### Computed Young's modulus and elastic constant C12 across crystals that contain copper

The table below lists Young's modulus and elastic constant C12 for 9 crystals that contain copper, all calculated with CHGNet 0.3.0 in the chgnet package.

| crystal | Young's modulus (GPa) | C12 (GPa) |
|---|---|---|
| InCuTe2 (I-42d) | 5 | 41.6 |
| FeCuSO (P3m1) | 14 | 82.8 |
| MnCuSb (half-Heusler) | 32 | 87.5 |
| MgCd2CuO4 (R3m) | 53 | 74.9 |
| Cu3Pd (Cu3Au type) | 84 | 132.1 |
| CaCu5 (P6/mmm) | 84 | 62.1 |
| LaHf2CuO6 (P4/mmm) | 119 | 91.9 |
| CaCuO2 (P4/mmm) | 120 | 124.8 |
| SrCuO2 (P4/mmm) | 135 | 114.9 |

There is a tendency for Young's modulus and elastic constant C12 to rise together: where the Young's modulus is higher, the elastic constant C12 is usually higher too. An exception shows up with CaCu5, whose Young's modulus of 84 GPa is higher than that of MnCuSb (32 GPa). Its elastic constant C12, 62.1 GPa, is nonetheless lower than the 87.5 GPa of MnCuSb. The highest elastic constant C12 in the table belongs to Cu3Pd at 132.1 GPa, and the lowest to InCuTe2 at 41.6 GPa.